For a first look at crystals that contain sodium, the table shows the volume per atom, transverse speed of sound, band gap and density of 17 of them, as calculated with PBEsol in VASP.

| crystal | structure | volume per atom (Å³) | transverse speed of sound (km/s) | band gap (eV) | density (g/cm³) |
|---|---|---|---|---|---|
| K2Na2AsCl | Pmn2_1 | 29.5 | 1.7 | 0.00 | 2.20 |
| KNaH2 | P4/mmm | 18.3 | 3.1 | 2.32 | 1.46 |
| Rb3NaF4 | Pm-3m | 20.4 | 2.1 | 5.03 | 3.62 |
| KNa | CsCl type | 52.0 | 1.5 | 0.00 | 0.99 |
| NaLaSn2O6 | P4/mmm | 13.2 | 3.6 | 1.61 | 6.23 |
| NaCuO | P4/mmm | 14.0 | 3.0 | 0.41 | 4.05 |
| Na2Li | Cmcm | 30.9 | 1.6 | 0.00 | 0.95 |
| Na2HI | P4/mmm | 27.0 | 2.0 | 2.71 | 2.67 |
| Na3PSe4 | I-43m | 23.7 | 1.4 | 0.98 | 3.64 |
| NaSr2AsI2 | P-6m2 | 34.7 | 1.6 | 0.83 | 4.20 |
| Na4I3F | Pm-3m | 29.5 | 1.7 | 3.69 | 3.46 |
| Na4SeS | P4/mmm | 24.3 | 2.7 | 2.16 | 2.31 |
| NaLi2LaBi2 | P-3m1 | 25.2 | 2.1 | 0.21 | 6.53 |
| NaTiS2 | R-3m | 17.5 | 3.6 | 0.00 | 3.21 |
| NaAuTe | P6_3/mmc | 26.1 | 1.4 | 0.00 | 7.38 |
| RbNaBr2 | P4/mmm | 34.3 | 1.6 | 3.66 | 3.24 |
| Na2IF | P4/mmm | 25.3 | 1.9 | 3.96 | 3.15 |

There is a tendency here: a higher transverse speed of sound usually goes along with a smaller volume per atom. The trend is not followed by K2Na2AsCl and Na3PSe4. The transverse speed of sound of K2Na2AsCl is higher (1.7 km/s, against 1.4 km/s for Na3PSe4), while the volume per atom of K2Na2AsCl, at 29.5 Å³, is larger than the 23.7 Å³ of Na3PSe4. Here is one more case that breaks the pattern. The transverse speed of sound is higher for Na2Li (1.6 km/s) than for NaAuTe (1.4 km/s), yet the volume per atom of Na2Li, 30.9 Å³, is larger than the 26.1 Å³ found for NaAuTe.